## Films with (110) faces: computed ionisation energy, electron affinity and minimum direct gap

For 7 films with (110) faces, ionisation energy, electron affinity and minimum direct gap were calculated with PBE0 in the unnamed code. The table sums up what came out. All structures used here come from an earlier relaxation with PBEsol.

```
crystal      crystal structure    film  ionisation energy (eV)  electron affinity (eV)  minimum direct gap (eV)
MgF2(110)               rutile   9.8 Å                   10.77                    1.94                      8.8
Si2N2O(110)             Cmc2_1   9.4 Å                    8.01                    2.13                      6.1
SiGeO4(110)             I4_1md   8.6 Å                   10.20                    4.49                      5.7
ScAlN2(110)             P4/mmm  17.2 Å                    4.50                    1.61                      2.9
ScInN2(110)             P4/mmm   4.5 Å                    4.44                    3.00                      2.2
InAs(110)          zinc blende  15.1 Å                    5.55                    3.86                      1.7
ScNiSb(110)       half-Heusler  14.9 Å                    4.26                    3.27                      1.2
```

In most cases a larger minimum direct gap goes along with a higher ionisation energy. The trend breaks for Si2N2O(110) and SiGeO4(110). With 6.1 eV against 5.7 eV, the minimum direct gap of Si2N2O(110) is larger, while its ionisation energy of 8.01 eV is lower than the 10.20 eV of SiGeO4(110).